## Net spin moment per atom and band gap across crystals that contain nickel

This table holds calculated values of the net spin moment per atom and band gap for 8 crystals that contain nickel. The calculations were done in VASP at the AM05+U level. The crystal structures used here had been relaxed beforehand with r2SCAN. Unlike the other columns, the mean atomic mass needs no calculation of the crystal. The formula fixes it.

```
crystal,structure,net moment per atom (μB),mean atomic mass (u),band gap (eV)
KNiF3,cubic perovskite,0.0,31,5.3
CsNiF3,cubic perovskite,0.0,50,4.3
Mg4Zn3NiO8,P3m1,0.1,30,1.8
Ba2NiF6,I4/mmm,0.2,50,4.3
Mg2ZnNiO4,Pm,0.2,30,1.5
Mg4ZnNi3O8,P-6m2,0.4,29,1.8
TiNiO3,R-3,0.4,31,2.8
Ti2FeNiO6,R3,0.6,31,1.4
```

There is a general tendency for the net spin moment per atom to be smaller in crystals whose band gap is larger. Compare TiNiO3 with Mg2ZnNiO4. Although the band gap of TiNiO3 (2.8 eV) is larger than that of Mg2ZnNiO4 (1.5 eV), the net spin moment per atom of TiNiO3 (0.4 μB) is larger than that of Mg2ZnNiO4 (0.2 μB). If we separate out the 5 crystals that contain oxygen, their net spin moment per atom averages 0.3 μB. For the rest, the average is 0.1 μB.

We should keep in mind that these results do not show whether each crystal can be made. Some are known only from calculations.